Calculated band gaps of crystals that contain phosphorus

For 17 crystals that contain phosphorus, the band gaps were calculated with HSE06@PBE, using GPAW. The values are collected below. All structures used here come from an earlier relaxation with PBE. Mean atomic masses are given for comparison. They follow from the formula and are not an output of the calculations.

| crystal | mean atomic mass (u) | band gap (eV) |
|---|---|---|
| Al4GaP5 (R3m) | 33 | 2.253 |
| Li3PSe2S2 (P-42_1m) | 34 | 2.965 |
| TaBiP4O10 (Pc) | 42 | 2.588 |
| AlGa2P3 (Imm2) | 43 | 2.373 |
| Al7SbAs3P3 (P1) | 45 | 2.000 |
| CaGa2P2 (P6_3/mmc) | 48 | 0.760 |
| GaP (zinc blende) | 50 | 2.300 |
| AlInP2 (F-43m) | 51 | 1.960 |
| AlGa3In2P6 (Pm) | 54 | 1.817 |
| Al4Sb2AsP (P1) | 57 | 1.402 |
| K4HgP2 (R-3m) | 60 | 1.519 |
| GaIn2P3 (I-4m2) | 65 | 1.345 |
| AlIn2AsP2 (Imm2) | 66 | 1.529 |
| Ga2InAs2P (Imm2) | 73 | 0.910 |
| In2PCl (Pmn2_1) | 74 | 0.871 |
| Y3ZnTlAs2P2 (Cmm2) | 83 | 1.356 |
| Cs4Sb3AsP2 (Cm) | 103 | 0.904 |

As a tendency, the crystals with the higher mean atomic masses are those with the smaller band gaps, with some exceptions. Compare AlIn2AsP2 and CaGa2P2: the mean atomic mass is 66 u for AlIn2AsP2 and 48 u for CaGa2P2, while the band gap is 1.529 eV and 0.760 eV. So here the higher mean atomic mass goes with the larger band gap.